Crystals of three elements: volume per atom, formation energy and density

We calculate the volume per atom, formation energy and density of 14 crystals of three elements with HSE06, using the unnamed code, and collect the results below. The mean atomic mass column reflects the formula of each crystal, not a computed value.

| crystal | volume per atom (Å³) | formation energy (eV/atom) | density (g/cm³) | mean atomic mass (u) |
|---|---|---|---|---|
| ZrWO4 (Pc) | 10.98 | −2.5055 | 8.550 | 56.5 |
| Ti4CN2 (I-4m2) | 10.82 | −1.4137 | 5.077 | 33.1 |
| Ir3SnO8 (Immm) | 10.87 | −0.9269 | 10.486 | 68.6 |
| Ta3VC4 (Pm-3m) | 10.55 | −0.6567 | 12.630 | 80.2 |
| TaNbPd2 (Pmma) | 16.38 | −0.4503 | 12.336 | 121.7 |
| Sn5PbSe6 (C2/m) | 27.40 | −0.4264 | 6.437 | 106.2 |
| Cu8SeO3 (F-43m) | 15.62 | −0.3125 | 5.627 | 52.9 |
| TlCuTe2 (I-42d) | 31.47 | −0.2328 | 6.900 | 130.8 |
| Cu2GeTe3 (Cm) | 27.18 | −0.1239 | 5.932 | 97.1 |
| Al8NiAg7 (Pm-3m) | 15.96 | −0.0190 | 6.695 | 64.4 |
| InCuSn (R-3m) | 21.74 | −0.0165 | 7.562 | 99.0 |
| RhIrMo6 (P-4m2) | 15.01 | −0.0082 | 12.041 | 108.9 |
| TiCu4Ag (F-43m) | 13.49 | 0.0211 | 8.412 | 68.3 |
| CuAg5Sn6 (R-3) | 22.68 | 0.0809 | 8.026 | 109.6 |

At 31.47 Å³, the volume per atom of TlCuTe2 is the largest in the set. Ta3VC4 has the smallest, 10.55 Å³. The volume per atom and the mean atomic mass mostly increase together across the table. The trend fails for Cu8SeO3 against Ta3VC4: Cu8SeO3 leads in volume per atom (15.62 Å³ against 10.55 Å³), but its mean atomic mass is lower (52.9 u against 80.2 u).